A table of band gaps for crystals of space group P3_121

For this exercise we took 6 crystals of space group P3_121 and calculated their band gaps with LDA, using SIESTA. The results are in the table. All structures had been relaxed with PBE before we ran the calculations described here. Unlike the other columns, the mean atomic mass needed no calculation. We worked it out from the formula.

```
crystal  band gap (eV)  mean atomic mass (u)
AlAsO4            3.59                 27.65
AlBiO4            1.10                 49.99
GaPO4             4.21                 27.45
AlSbO4            2.49                 35.46
AlPO4             5.39                 20.33
SiO2              5.52                 20.03
```

We ranked the crystals twice, once by band gap and once by mean atomic mass. One ranking was the other turned upside down. We then looked at a series in which one element moved down its group while the rest stayed the same: AlPO4 5.39 eV, AlAsO4 3.59 eV, AlSbO4 2.49 eV, AlBiO4 1.10 eV. Here the band gap fell each time.